### Band gaps of crystals of space group Pm

This table contains calculated values of band gaps for 14 crystals of space group Pm. The calculations used PBE+D3 and were carried out in Quantum ESPRESSO 7.5. The crystal structures were relaxed beforehand with PBE. The column for mean atomic mass is derived from the composition alone. Whether each of these crystals can actually be made is not determined by such calculations. Some are known only on paper.

| crystal | band gap (eV) | mean atomic mass (u) |
|---|---|---|
| Al2GaN3 | 3.006 | 28 |
| Al4GaInN6 | 2.034 | 31 |
| Al3InN4 | 1.986 | 31 |
| Al2GaInN4 | 1.574 | 37 |
| Al5GaAs5P | 1.353 | 51 |
| Si2Ge3PbN8 | 1.182 | 42 |
| ZnBeCd2Se4 | 0.930 | 77 |
| Al5GaSb3As2P | 0.529 | 63 |
| Al4In4SbAs7 | 0.273 | 76 |
| GaSbAsN | 0.000 | 70 |
| CsBaSb4 | 0.000 | 126 |
| Zn2Hg2TeSeS2 | 0.000 | 100 |
| Al2In2Sb2AsP | 0.000 | 79 |
| GaInAsN | 0.000 | 68 |

Crystals with a larger band gap mostly have a lower mean atomic mass. ZnBeCd2Se4 and GaInAsN deviate from this tendency. ZnBeCd2Se4 has the larger band gap of the two (0.930 eV against 0.000 eV), yet its mean atomic mass is higher than that of GaInAsN (77 u against 68 u). Splitting the table into the 5 crystals that contain antimony and the remainder gives mean band gaps of 0.160 eV and 1.341 eV, respectively.